Below are the lattice parameter a and transverse speed of sound of 12 crystals with the half-Heusler structure. The calculations used r2SCAN as implemented in the unnamed code.

\begin{tabular}{lrr}
\hline
crystal & a (Å) & transverse speed of sound (km/s) \\
\hline
ZnGaAu & 6.0427 & 1.04 \\
AlCuAg & 5.8667 & 1.18 \\
InCuAg & 6.1172 & 1.28 \\
MnPtSb & 6.2130 & 1.85 \\
AlGaAu & 6.0306 & 1.86 \\
MnPdSb & 6.2063 & 1.94 \\
YPtBi & 6.7033 & 2.05 \\
PdRuGe & 5.7499 & 2.34 \\
ScAuSn & 6.4646 & 2.39 \\
HfPtSi & 6.0720 & 2.47 \\
YNiBi & 6.4494 & 2.49 \\
TiPtGe & 5.9472 & 2.60 \\
\hline
\end{tabular}

The lattice parameter a is largest for YPtBi, at 6.7033 Å, and smallest for PdRuGe, at 5.7499 Å. Sorting the rows by transverse speed of sound leaves the lattice parameter a without any recognisable pattern.